For this report I calculated the net spin moments per atom of 8 crystals of space group P4/mmm, using PBE in FLEUR, and the results are gathered in the table below. The mean atomic mass in the table is not a calculated result, as it follows directly from the chemical formula.

```
crystal    net moment per atom (μB)  mean atomic mass (u)
Fe3Co2Ni                        2.1                 57.35
Fe3Co2Pd                        2.0                 65.30
Fe3Co2Pt                        2.0                 80.08
Fe2CoRhN                        1.4                 57.51
FeNiIr2                         0.9                124.74
SrCaRu2O6                       0.4                 42.58
GaNi6Ge                         0.1                 61.81
Nb2CoRu                         0.0                 86.45
```

Of the crystals in the table, Fe3Co2Ni has the largest net spin moment per atom (2.1 μB) and Nb2CoRu has the smallest net spin moment per atom (0.0 μB). Knowing the net spin moment per atom of a crystal in this table does not say much about its mean atomic mass.